What you see in the table are the effective hole masses of 17 crystals of three elements, calculated with LDA using CP2K 2026.2. The mean atomic mass is just the formula's atomic masses averaged, so it is not an output of the calculations.

```
crystal       structure  hole mass (mₑ)  mean atomic mass (u)
Cd2SeS              R3m            0.17                 83.96
Na2Zn3Te4         P-43m            0.23                 83.61
MoSeS                Pm            0.81                 68.99
CsKS       half-Heusler            2.14                 68.02
Mo2SeS3            P3m1            0.74                 61.18
Y2CdS4           spinel            0.45                 59.78
Ga3InP4           P-4m2            0.18                 55.99
ZrPCl              P3m1            1.08                 52.55
KNa5Sb2            P3m1            0.60                 49.70
AlGa4P5             R3m            0.22                 46.07
InAlN2            P-6m2            0.57                 42.45
Sc2InN3           P-3m1            0.39                 41.13
GaBS2             P-6m2            0.68                 36.16
MgMnS2              R3m            0.44                 35.84
V2ZnO6             C2/m            1.13                 29.25
GaPO4              Pnma            1.76                 27.45
GaBN2             P-6m2            0.55                 27.14
```

If you look for a relation between the effective hole mass and the mean atomic mass here, you won't find a clear one. The effective hole mass is largest for CsKS (2.14 mₑ) and smallest for Cd2SeS (0.17 mₑ).